Calculated here with HSEsol in VASP 6.6.1: net spin moments per atom of 13 crystals that contain oxygen, one row per crystal. Before these calculations, all crystal structures had been relaxed with PBEsol. The column for mean atomic mass is fixed by each formula and was not calculated.

```
crystal               net moment per atom (μB)  mean atomic mass (u)
FeCuO2 (C2/m)                             0.00                  37.8
TiFe2BiO6 (R3)                            0.10                  46.5
La2CoSiO6 (P4/mmm)                        0.10                  46.1
LaNi3B4O12 (R32)                          0.15                  27.5
VPb2SbO6 (Amm2)                           0.19                  68.3
Sr2NiMoO6 (Fm-3m)                         0.20                  42.6
Li2Mn3CoO8 (R3m)                          0.43                  26.1
NaLiMn3O6 (C2)                            0.45                  26.4
VAgSeO (Pmm2)                             0.50                  63.4
Ba2TaFeO6 (P4/mmm)                        0.50                  60.7
Ni3SO6 (R3)                               0.60                  30.4
BaSrMn2O6 (P6_3/mmc)                      0.60                  43.1
NdBrO (P4/nmm)                            1.00                  80.0
```

No clear relation between net spin moment per atom and mean atomic mass shows up in this table. NdBrO has the largest net spin moment per atom of the set, 1.00 μB, while the smallest net spin moment per atom is that of FeCuO2, 0.00 μB.